The formation energy and band gap below were calculated for 10 crystals of space group Fmmm that contain nitrogen with PBEsol, using VASP. The mean atomic mass is not a calculated result but follows from the formula.

```
crystal      mean atomic mass (u)  formation energy (eV/atom)  band gap (eV)
Sc3InN4                     38.21                      -1.494           0.61
LaTaN2O                     72.77                      -2.084           0.59
Sc3GaN4                     32.58                      -1.563           0.41
Y2Sc4AlGaN8                 35.40                      -1.608           0.36
YSc2AlN4                    32.73                      -1.676           0.26
V2FeCo5N2                   48.04                      -0.247           0.00
BaCo2CN                     56.24                      -0.171           0.00
TaAlN2O                     50.39                      -1.000           0.00
Zr2CN                       52.12                      -1.496           0.00
TiTaN2O                     54.57                      -1.352           0.00
```

- Averaged over the 4 crystals that contain scandium, the band gap is 0.41 eV. For the others it is 0.10 eV.
- Band gap and formation energy mostly run opposite: a larger band gap usually comes with a lower formation energy.
- Not all crystals follow this. Sc3InN4 has a larger band gap than YSc2AlN4 (0.61 eV against 0.26 eV) but a higher formation energy (-1.494 eV/atom against -1.676 eV/atom).